Calculated values (LDA, VASP 6.6.1) of the density and mean nearest-neighbour distance are tabulated for 6 crystals of space group Ima2 that contain nitrogen. The column of mean atomic mass was obtained from the formula alone.

```
crystal  mean atomic mass (u)  density (g/cm³)  mean nearest-neighbour distance (Å)
HfSnN2                   81.3            8.347                                2.064
ZnSiN2                   30.4            4.345                                1.765
ZnGeN2                   41.5            5.270                                1.843
GeSnN2                   54.8            6.766                                1.942
Ta2NbN3                  82.8           12.402                                2.065
ZnSnN2                   53.0            5.374                                1.946
```

Ta2NbN3 has the largest mean nearest-neighbour distance (2.065 Å) and ZnSiN2 the smallest mean nearest-neighbour distance (1.765 Å). As a rule, the density rises with the mean nearest-neighbour distance in this table.

Against the tendency, the density of ZnSnN2 is lower than that of GeSnN2 (5.374 g/cm³ against 6.766 g/cm³), although ZnSnN2 has the larger mean nearest-neighbour distance (1.946 Å against 1.942 Å). HfSnN2 (mean nearest-neighbour distance 2.064 Å, density 8.347 g/cm³) and Ta2NbN3 (mean nearest-neighbour distance 2.065 Å, density 12.402 g/cm³) match in the one property but not in the other. ZnSiN2 1.765 Å, ZnGeN2 1.843 Å, ZnSnN2 1.946 Å: one element moves down its group of the periodic table, and the mean nearest-neighbour distance increases each time.